**Results for crystals of space group P3m1: lattice parameter a, effective electron mass and minimum direct gap**

Each of the 8 crystals of space group P3m1 in the table was calculated with PW91 in VASP, and the table gives the resulting lattice parameter a, effective electron mass and minimum direct gap.

```
crystal	a (Å)	electron mass (mₑ)	minimum direct gap (eV)
Zn6Te2Se3S	4.1300	0.084	0.3
Zn3TeSeS	4.0980	0.094	0.3
Ga2InAsP2	4.0559	0.039	0.4
Zn2CdHgS4	4.0200	0.099	0.6
Si3Ge	3.9015	0.284	0.6
Mg2Zn4Se5S	4.0696	0.140	1.5
ZrHfSnO6	3.5751	0.700	3.0
LaScO3	3.7092	1.058	3.7
```

The mean minimum direct gap is 0.7 eV for the 4 crystals that contain sulfur and 1.9 eV for all other entries. There is a general tendency for a larger minimum direct gap to go with a larger effective electron mass. The comparison of Ga2InAsP2 with Zn3TeSeS runs against the tendency: the minimum direct gap of Ga2InAsP2 is larger (0.4 eV against 0.3 eV), whereas its effective electron mass is smaller (0.039 mₑ against 0.094 mₑ).